## Crystals that contain palladium: bulk modulus, Poisson's ratio, volume per atom and longitudinal speed of sound

Below are bulk modulus, Poisson's ratio, volume per atom and longitudinal speed of sound of 16 crystals that contain palladium. None of the values is measured. They were computed in UPET with PET-OMat-S.

| crystal | bulk modulus (GPa) | Poisson's ratio | volume per atom (Å³) | longitudinal speed of sound (km/s) |
|---|---|---|---|---|
| Au3PdSn4 (P2/m) | 71.04 | 0.40 | 23.047 | 3.0 |
| La2ZnPd (P4/mmm) | 51.54 | 0.40 | 25.899 | 3.0 |
| InCuPd2 (P3m1) | 109.87 | 0.38 | 16.414 | 3.9 |
| PdPtSn2 (P-3m1) | 108.12 | 0.36 | 20.793 | 3.8 |
| NiPd (Pmmn) | 178.40 | 0.36 | 13.200 | 4.9 |
| NiPd (C2/m) | 177.77 | 0.36 | 13.172 | 4.9 |
| PdPtGe2 (Pmc2_1) | 131.88 | 0.34 | 16.749 | 4.2 |
| CoPdGe2 (Pmc2_1) | 137.29 | 0.33 | 14.820 | 4.9 |
| Ti2TaNi2PdGe3 (Amm2) | 162.32 | 0.32 | 14.748 | 5.3 |
| PdIr3Si3Ge (Pm) | 183.04 | 0.32 | 15.071 | 4.9 |
| FePdSiGe (P2_1) | 124.17 | 0.31 | 13.446 | 4.9 |
| FePd3 (P4/mmm) | 127.23 | 0.31 | 14.577 | 4.4 |
| Co5Pd (Amm2) | 173.76 | 0.29 | 11.676 | 5.5 |
| Fe2Co3Pd3 (P4mm) | 133.42 | 0.27 | 12.895 | 4.8 |
| Fe2Ni5Pd (I4/mmm) | 164.11 | 0.27 | 11.690 | 5.6 |
| Ti2PdSi2 (P4/mbm) | 151.61 | 0.24 | 14.889 | 6.9 |

The Poisson's ratio and the longitudinal speed of sound tend to move in opposite directions. Crystals with a higher Poisson's ratio mostly have a lower longitudinal speed of sound. The trend fails for Ti2TaNi2PdGe3 and Fe2Co3Pd3. By Poisson's ratio, Ti2TaNi2PdGe3 is ahead: 0.32 against 0.27. By longitudinal speed of sound, the result is higher for Ti2TaNi2PdGe3: 5.3 km/s against 4.8 km/s. A mean Poisson's ratio of 0.29 holds for the 4 crystals that contain iron. The remaining ones average 0.34.